### Calculated maximum atomic spin moments of crystals that contain gadolinium

For 15 crystals that contain gadolinium, the maximum atomic spin moments were calculated with r2SCAN+rVV10 using VASP. The results are collected in the following table. Structural relaxation was carried out separately, with PBEsol, before the present calculations. The column for mean atomic mass requires no calculation of the kind described above. It is determined by the formula.

<table>
<tr><th>crystal</th><th>structure</th><th>max. spin moment of an atom (μB)</th><th>mean atomic mass (u)</th></tr>
<tr><td>GdP</td><td>rock salt</td><td>6.79</td><td>94.11</td></tr>
<tr><td>LaGdB12</td><td>Fm-3m</td><td>6.71</td><td>30.42</td></tr>
<tr><td>GdCoNi4</td><td>Cmmm</td><td>6.71</td><td>75.16</td></tr>
<tr><td>GdOs2Si2</td><td>I4/mmm</td><td>6.82</td><td>118.78</td></tr>
<tr><td>GdRu2Si2</td><td>I4/mmm</td><td>6.83</td><td>83.11</td></tr>
<tr><td>LaGdAs2O8</td><td>I-4m2</td><td>6.75</td><td>47.83</td></tr>
<tr><td>GdNi2Si2</td><td>I4/mmm</td><td>6.83</td><td>66.16</td></tr>
<tr><td>Gd2O3</td><td>P-3m1</td><td>6.75</td><td>72.50</td></tr>
<tr><td>GdO</td><td>zinc blende</td><td>6.85</td><td>86.62</td></tr>
<tr><td>GdC2</td><td>I4/mmm</td><td>6.76</td><td>60.42</td></tr>
<tr><td>GdScO3</td><td>P3m1</td><td>6.74</td><td>50.04</td></tr>
<tr><td>GdYSi4</td><td>I-4m2</td><td>6.79</td><td>59.75</td></tr>
<tr><td>GdRu2Ge2</td><td>I4/mmm</td><td>6.83</td><td>100.93</td></tr>
<tr><td>GdB12</td><td>Fm-3m</td><td>6.73</td><td>22.07</td></tr>
<tr><td>LaGdP2O8</td><td>I-4m2</td><td>6.75</td><td>40.51</td></tr>
</table>

The 4 crystals that contain silicon have a mean maximum atomic spin moment of 6.82 μB, the remaining ones a mean of 6.76 μB. In most cases, a crystal with a higher mean atomic mass also has a larger maximum atomic spin moment. The tendency does not hold for GdCoNi4 and LaGdAs2O8. Although the mean atomic mass of GdCoNi4 is higher (75.16 u, compared with 47.83 u), its maximum atomic spin moment of 6.71 μB is smaller than the 6.75 μB of LaGdAs2O8. Another exception concerns GdP and GdNi2Si2. Of the two, GdP has the higher mean atomic mass, 94.11 u as opposed to 66.16 u. Its maximum atomic spin moment, however, is smaller than that of GdNi2Si2, at 6.79 μB against 6.83 μB.